Volume per atom, minimum optical phonon frequency and maximum zone-centre phonon frequency without LO shift of crystals of space group Pa-3

The table below lists the volume per atom, minimum optical phonon frequency and maximum zone-centre phonon frequency without LO shift of 11 crystals of space group Pa-3, all calculated with PBE in CP2K.

| crystal | volume per atom (Å³) | min. optical phonon at Γ (cm⁻¹) | max. phonon at Γ, no LO shift (cm⁻¹) |
|---|---|---|---|
| PdTe2 | 25.563 | 59.7 | 152 |
| AuSb2 | 26.383 | 41.1 | 152 |
| PdSb2 | 24.128 | 59.7 | 183 |
| CoSb2 | 21.035 | 33.3 | 199 |
| PdSe2 | 20.816 | 69.0 | 207 |
| PtAs2 | 18.647 | 97.4 | 273 |
| FeS2 | 13.209 | 213.1 | 427 |
| PtP2 | 15.890 | 125.0 | 491 |
| SnO2 | 11.795 | 97.8 | 583 |
| TiO2 | 9.778 | -260.9 | 649 |
| HfO2 | 11.435 | -127.1 | 678 |

There is a general tendency for the maximum zone-centre phonon frequency without LO shift to be lower in crystals whose volume per atom is larger. Exceptions exist. Take PtP2: its volume per atom, 15.890 Å³, is larger than that of FeS2, 13.209 Å³. Yet its maximum zone-centre phonon frequency without LO shift, 491 cm⁻¹, is higher than that of FeS2, 427 cm⁻¹. On average, the volume per atom is 11.003 Å³ for the 3 crystals that contain oxygen, and 20.709 Å³ for the others. For volume per atom, the extremes are AuSb2 (26.383 Å³), with the largest value, and TiO2 (9.778 Å³), with the smallest value. With PBE, expect volumes a bit above the measured values and densities a bit below. Negative values in the phonon frequency table are imaginary frequencies. Where they appear, the structure is not stable as given.